Calculations with WC in FLEUR MaX-R8.1 gave the maximum atomic spin moments of 12 crystals that contain silicon, which are collected in this table. All crystals were taken in structures that had already been relaxed with PBEsol. Unlike the other columns, the mean atomic mass followed directly from the chemical formula.

```
crystal     structure  mean atomic mass (u)  max. spin moment of an atom (μB)
Mn2SiO4        spinel                    29                              4.26
V5Si3        P6_3/mcm                    42                              0.00
V2CoNiSi2       P-4m2                    46                              0.13
Fe2Si           P-3m1                    47                              2.51
Co2MoSi       Heusler                    60                              0.93
EuSi2          P4_132                    69                              6.72
CeCoSi         P4/nmm                    76                              0.00
PdRuSi          P-62m                    79                              0.19
NiPt2RuSi4         Pm                    83                              0.19
EuIn2Si2         P4mm                    88                              6.75
CoNiW2Si2        R-3m                    90                              0.88
VPdPtSi        Pmc2_1                    95                              1.00
```

In this set of crystals, the maximum atomic spin moment gave no clear indication of the mean atomic mass. The 4 crystals that contain cobalt had a mean maximum atomic spin moment of 0.48 μB, the others one of 2.70 μB.